The table lists Debye temperature, volume per atom and elastic constant C44 for 18 crystals that contain indium, calculated with PET-OMAD-S in UPET 0.3.1.

| crystal | structure | elastic Debye temperature (K) | volume per atom (Å³) | C44 (GPa) |
|---|---|---|---|---|
| Y2ScInN4 | R-3m | 564.9 | 13.04 | 88 |
| InCu3 | Cu3Au type | 287.8 | 13.64 | 64 |
| Ga2InN3 | P3m1 | 484.9 | 12.73 | 62 |
| Al2InAsP2 | I-4m2 | 356.8 | 22.80 | 45 |
| Y6AlInN8 | P-42m | 340.4 | 16.50 | 44 |
| GaIn2AsP2 | I-4m2 | 286.9 | 24.43 | 40 |
| GaInAs2 | P-4m2 | 261.0 | 25.43 | 38 |
| LiInGe | half-Heusler | 293.2 | 20.75 | 35 |
| AlIn6As7 | I-4m2 | 243.5 | 27.43 | 35 |
| Al2InAsP2 | P3m1 | 353.6 | 22.79 | 30 |
| Ga3In2As4P | R3m | 279.7 | 24.37 | 27 |
| SrMg2InSn | I4mm | 241.8 | 27.25 | 27 |
| Y2AlInN4 | P3m1 | 329.3 | 15.39 | 25 |
| Ga3In2SbAs4 | R3m | 251.2 | 26.09 | 24 |
| CsInS2 | R-3m | 230.1 | 26.17 | 22 |
| GaIn2Te3 | P-3m1 | 182.4 | 27.50 | 21 |
| Ga3InSb4 | R3m | 218.5 | 30.01 | 20 |
| LuAl2InAs4 | P4/mmm | 249.2 | 20.60 | 11 |

A larger volume per atom tends to go with a lower Debye temperature. Compare Al2InAsP2 (I-4m2) with InCu3. With 22.80 Å³, Al2InAsP2 (I-4m2) has the larger volume per atom (against 13.64 Å³), yet its Debye temperature of 356.8 K is higher than the 287.8 K of InCu3. Volume per atom ranges from 12.73 Å³ for Ga2InN3 to 30.01 Å³ for Ga3InSb4.